### Crystals that contain oxygen: band gaps

I calculated the band gaps of 13 crystals that contain oxygen with WC, using FLEUR MaX-R8.1, and put the results in the table below. Before these calculations, the geometries had already been relaxed with PBEsol. I didn't compute the mean atomic mass. It is simply worked out from the formula.

```
crystal,structure,band gap (eV),mean atomic mass (u)
Hg2O,Pn-3m,0.000,139.1
ZrCo2PbO6,P4/mmm,0.000,51.2
HfTiSn2O8,C2/m,2.007,49.3
ZrTiGe2O6,R3m,2.408,38.0
Ca2SO,P4/mmm,2.198,32.1
Gd2SeO2,I4/mmm,1.859,85.1
BaTi2PbO6,P4/mmm,1.878,53.6
AlAgO2,R-3m,0.907,41.7
MgO,zinc blende,3.494,20.2
MgZnO2,Pmc2_1,2.038,30.4
Li3Co2AuO6,C2/m,0.000,36.0
Mg5ZnO6,Cmmm,2.783,23.6
LiTaO3,P4/mbm,2.418,47.2
```

In general, the band gap goes down as the mean atomic mass goes up. Where the mean atomic mass is higher, the band gap tends to be smaller. I'd point to HfTiSn2O8 and Li3Co2AuO6 as one exception. The mean atomic mass is 49.3 u for HfTiSn2O8 and 36.0 u for Li3Co2AuO6, while the band gap is 2.007 eV for HfTiSn2O8 and 0.000 eV for Li3Co2AuO6, so the band gap of HfTiSn2O8 is larger despite its higher mean atomic mass. Averaged over the 3 crystals that contain magnesium, the band gap is 2.772 eV. For the rest it is 1.367 eV.